Here are 15 elemental crystals, and for each one we've got the volume per atom and density, computed with LDA using the unnamed plane-wave code.

| crystal | volume per atom (Å³) | density (g/cm³) |
|---|---|---|
| K (bcc) | 64.37 | 1.01 |
| Na (fcc) | 33.40 | 1.14 |
| Te (R-3m) | 30.75 | 6.89 |
| Cl (diamond) | 29.61 | 1.99 |
| Bi (bcc) | 29.36 | 11.82 |
| Pb (hcp) | 28.83 | 11.93 |
| Lu (fcc) | 25.56 | 11.37 |
| W (diamond) | 23.30 | 13.10 |
| S (diamond) | 22.36 | 2.38 |
| Mg (hcp) | 21.65 | 1.86 |
| Si (Cmcm) | 21.18 | 2.20 |
| Li (bcc) | 19.03 | 0.61 |
| Ta (P6_3/mmc) | 17.72 | 16.96 |
| Nb (bcc) | 17.14 | 9.01 |
| Al (fcc) | 15.81 | 2.84 |

Between density and volume per atom there's no clear relation in this table. The rule to keep in mind: take the mean atomic mass in u, divide by the volume per atom in Å³, and multiply by 1.6605. That gives the density in g/cm³. K has the largest volume per atom here, 64.37 Å³. At the other end is Al, with 15.81 Å³.